**Density and mean nearest-neighbour distance for crystals that contain chlorine**

For 12 crystals that contain chlorine, the density and mean nearest-neighbour distance were calculated with PBEsol in VASP. The values are given below.

| crystal | structure | density (g/cm³) | mean nearest-neighbour distance (Å) |
|---|---|---|---|
| BaCdC2S2N2Cl2 | Pm | 3.3 | 1.8637 |
| Cu4Cl2O | I4/mmm | 5.6 | 2.1322 |
| Ca2Fe2BrClO4 | Cm | 3.8 | 2.1912 |
| TiNbCl6 | Fm-3m | 2.7 | 2.3705 |
| Cu2AuCl3 | P-3m1 | 7.0 | 2.4968 |
| Ag2PtCl6 | Fm-3m | 5.2 | 2.5079 |
| LaTaP2Cl2 | R-3m | 5.7 | 2.5760 |
| Rb2LiInCl6 | P4/mmm | 3.1 | 2.6572 |
| CsAg2BrCl2 | P2_1/m | 4.7 | 2.7195 |
| CsK2GaCl6 | Fm-3m | 2.5 | 2.7440 |
| SnPbPCl | R3m | 6.2 | 2.8774 |
| Ba2NCl | R-3m | 5.0 | 2.8884 |

The density ranges from 2.5 g/cm³ for CsK2GaCl6 to 7.0 g/cm³ for Cu2AuCl3. No clear relation between the mean nearest-neighbour distance and the density is seen in this table. Similar mean nearest-neighbour distance, different density: CsAg2BrCl2 has 2.7195 Å and 4.7 g/cm³, CsK2GaCl6 has 2.7440 Å and 2.5 g/cm³.